## Computed band gaps for a set of crystals of three elements

The table lists the band gaps of 9 crystals of three elements, which I calculated with WC in GPAW 26.7.0. I used structures that had been relaxed beforehand with PBEsol. The mean atomic mass is not a calculated result but follows from the formula.

```
crystal,band gap (eV),mean atomic mass (u)
Mg3ZnF8 (Immm),5.420,24
SrHfO3 (Pnma),4.188,63
CuScO2 (P6_3/mmc),2.333,35
GaInO3 (C2/m),1.383,47
GeSnO4 (Pmmm),0.679,43
RuWN2 (P6_3/mmc),0.000,78
MnMoP2 (P-3m1),0.000,53
GaInSe3 (C2/m),0.000,84
Ni2PtRu3 (Cmmm),0.000,103
```

Most crystals with a larger band gap have a lower mean atomic mass. Compared with GeSnO4, SrHfO3 has a larger band gap (4.188 eV against 0.679 eV) and still a mean atomic mass that is higher (63 u against 43 u).